# A table of nitrogen-doped crystals with their maximum atomic spin moment and gap between filled and empty levels

Below are 8 nitrogen-doped crystals. Their maximum atomic spin moment and gap between filled and empty levels come from HSE06@PBE calculations carried out in GPAW. Before these calculations, the crystal structures had been relaxed with r2SCAN.

| crystal | crystal structure | defect | max. spin moment of an atom (μB) | gap between filled and empty levels (eV) |
|---|---|---|---|---|
| Ga3InO6 | Cm | N-doped, cell of 30 atoms | 0.3 | 3.301 |
| LiAsO3 | R-3 | N-doped, cell of 40 atoms | 0.3 | 3.228 |
| SiGe3O8 | Cmmm | N-doped, cell of 24 atoms | 0.3 | 2.927 |
| Li3AsO4 | Pmn2_1 | N-doped, cell of 32 atoms | 0.3 | 2.590 |
| NaIO4 | I4_1/a | N-doped, cell of 24 atoms | 0.3 | 2.556 |
| LiGaO2 | R-3m | N-doped, cell of 28 atoms | 0.2 | 2.097 |
| HfO2 | P4_2/nmc | N-doped, cell of 24 atoms | 0.2 | 1.729 |
| ZrO2 | P4_2/nmc | N-doped, cell of 24 atoms | 0.2 | 1.696 |

The largest gap between filled and empty levels belongs to N-doped Ga3InO6, at 3.301 eV. The smallest belongs to N-doped ZrO2, at 1.696 eV. The maximum atomic spin moment and the gap between filled and empty levels tend to rise together: a larger maximum atomic spin moment usually means a larger gap between filled and empty levels.